The following table reports calculated surface energy and work function for 8 films that contain palladium, obtained with r2SCAN in GPAW 26.7.0.

| crystal | crystal structure | film | surface energy (J/m²) | work function (eV) |
|---|---|---|---|---|
| PdSe2(001) | Pa-3 | 9.4 Å | 0.256 | 5.0 |
| PdSn4(110) | Ccce | 8.4 Å | 0.510 | 4.3 |
| PdAs2(001) | Pa-3 | 9.0 Å | 0.884 | 5.1 |
| LiPd2Ge(110) | Heusler | 8.5 Å | 0.895 | 4.3 |
| Ag2PdO2(010) | Immm | 9.1 Å | 0.935 | 5.0 |
| Pd3Sn(111) | Cu3Au type | 6.9 Å | 1.233 | 4.7 |
| PdPtSi2(010) | P2_1/m | 3.6 Å | 1.257 | 5.0 |
| Pd2SiGe(010) | Pmc2_1 | 18.5 Å | 1.616 | 4.3 |

The highest surface energy in the table belongs to Pd2SiGe(010) (1.616 J/m²) and the lowest surface energy to PdSe2(001) (0.256 J/m²). No systematic correlation between the surface energy and the work function is apparent in these data.